The table lists the mean nearest-neighbour distance and density of 17 crystals of three elements, calculated with PET-OMat-S+D3(BJ) in UPET 0.3.1. The mean atomic mass comes from the chemical formula, not from the calculations.

<table>
<tr><th>crystal</th><th>mean nearest-neighbour distance (Å)</th><th>density (g/cm³)</th><th>mean atomic mass (u)</th></tr>
<tr><td>ZnHg4Te5 (R3m)</td><td>2.78</td><td>7.41</td><td>151</td></tr>
<tr><td>Bi2Te2Se (R-3m)</td><td>3.06</td><td>7.90</td><td>150</td></tr>
<tr><td>Bi4Se5S (C2/m)</td><td>2.89</td><td>7.54</td><td>126</td></tr>
<tr><td>ZnCdTe2 (P-4m2)</td><td>2.69</td><td>5.74</td><td>108</td></tr>
<tr><td>Sb3As5Se12 (Pm)</td><td>2.54</td><td>5.62</td><td>84</td></tr>
<tr><td>CsSrCl3 (P1)</td><td>3.05</td><td>3.00</td><td>65</td></tr>
<tr><td>Hf3SnO8 (Immm)</td><td>2.08</td><td>8.64</td><td>65</td></tr>
<tr><td>LaSF (P4/nmm)</td><td>2.69</td><td>5.62</td><td>63</td></tr>
<tr><td>Ga2SeS (Imm2)</td><td>2.38</td><td>4.52</td><td>63</td></tr>
<tr><td>Ga4AsP3 (R3m)</td><td>2.37</td><td>4.45</td><td>56</td></tr>
<tr><td>HfSn3O8 (P-4m2)</td><td>2.04</td><td>7.95</td><td>55</td></tr>
<tr><td>Ca5Se4O (I4/mmm)</td><td>2.68</td><td>3.79</td><td>53</td></tr>
<tr><td>Ga3InS6 (P1)</td><td>2.28</td><td>3.85</td><td>52</td></tr>
<tr><td>Ga3InN4 (R3m)</td><td>1.97</td><td>6.29</td><td>48</td></tr>
<tr><td>Ga3InN4 (Amm2)</td><td>1.98</td><td>6.29</td><td>48</td></tr>
<tr><td>MgSe2O5 (C2/c)</td><td>1.76</td><td>4.05</td><td>33</td></tr>
<tr><td>AlPS4 (I222)</td><td>2.10</td><td>2.19</td><td>31</td></tr>
</table>

The mean nearest-neighbour distance ranges from 1.76 Å for MgSe2O5 to 3.06 Å for Bi2Te2Se. Where the mean atomic mass is higher, the mean nearest-neighbour distance is usually larger too. Compare Hf3SnO8 with Ca5Se4O: the mean atomic mass is 65 u against 53 u, while the mean nearest-neighbour distance is 2.08 Å against 2.68 Å, so Hf3SnO8 has the smaller mean nearest-neighbour distance despite the higher mean atomic mass.